Calculated longitudinal speed of sound and elastic constant C33 of crystals of space group P3m1

This section turns to 13 crystals of space group P3m1, whose longitudinal speed of sound and elastic constant C33 were computed with SevenNet-l3i5 as implemented in SevenNet 0.13.0 and are listed in the table that follows. The mean atomic mass requires no calculation, since it is fixed by the chemical formula alone.

| crystal | mean atomic mass (u) | longitudinal speed of sound (km/s) | C33 (GPa) |
|---|---|---|---|
| GaIn2Sb3 | 110.77 | 3.15 | 54.15 |
| Zn2CdHg3S6 | 86.44 | 3.61 | 99.37 |
| ZnCuTe2 | 96.03 | 3.15 | 75.06 |
| ZrHfVN3 | 60.45 | 6.18 | 314.05 |
| ZrTaNb2N4 | 64.25 | 7.31 | 499.42 |
| CoCuRhIr | 104.40 | 4.52 | 256.21 |
| ZnCdNiSn | 88.80 | 3.25 | 132.31 |
| TiTa2Nb5C4 | 76.86 | 5.83 | 381.16 |
| HfTi4CrN6 | 42.17 | 6.89 | 313.92 |
| Co2RhIr | 103.25 | 5.53 | 480.22 |
| NiCu2AuSn4 | 107.20 | 3.47 | 122.70 |
| Cd4TeSeS2 | 90.04 | 3.53 | 74.43 |
| ZrHfCO | 74.43 | 5.49 | 340.59 |

As a rough tendency, rather than a strict rule, the longitudinal speed of sound is higher for those crystals whose elastic constant C33 is higher. The comparison between Co2RhIr and HfTi4CrN6 does not fit this picture. The elastic constant C33 of Co2RhIr is 480.22 GPa, higher than the 313.92 GPa of HfTi4CrN6, but the longitudinal speed of sound of Co2RhIr is lower, at 5.53 km/s compared with 6.89 km/s.

Another case runs against the trend. Although the elastic constant C33 of ZnCdNiSn is higher than that of Zn2CdHg3S6 (132.31 GPa versus 99.37 GPa), the longitudinal speed of sound of ZnCdNiSn is lower, at 3.25 km/s compared with 3.61 km/s. Of all the crystals listed, ZrTaNb2N4 shows the highest elastic constant C33 (499.42 GPa), while the lowest elastic constant C33 belongs to GaIn2Sb3 (54.15 GPa). The calculations do not indicate whether every crystal listed here can be made, and some of them are so far known only on paper.